The table holds calculated lattice parameter a and Fermi velocity of 6 crystals of space group Pmmm that contain nickel. Method: LDA. Program: GPAW. Unlike the other values, the mean atomic mass is fixed by the formula.

| crystal | a (Å) | mean Fermi velocity (×10⁵ m/s) | mean atomic mass (u) |
|---|---|---|---|
| Al3Ni | 2.73 | 8.047 | 34.9 |
| TiCoNiIr | 3.59 | 2.925 | 89.4 |
| NbCoNiIr | 3.64 | 2.634 | 100.7 |
| CoNiIrMo | 3.61 | 2.448 | 101.4 |
| TaCoNiIr | 3.64 | 2.535 | 122.7 |
| CoNiIrW | 3.61 | 2.636 | 123.4 |

A larger lattice parameter a mostly goes with a lower Fermi velocity. Compare NbCoNiIr and CoNiIrMo. For NbCoNiIr, the lattice parameter a is 3.64 Å, for CoNiIrMo it is 3.61 Å. So the lattice parameter a of NbCoNiIr is larger. But the Fermi velocity of NbCoNiIr, 2.634 ×10⁵ m/s, is higher than that of CoNiIrMo, 2.448 ×10⁵ m/s.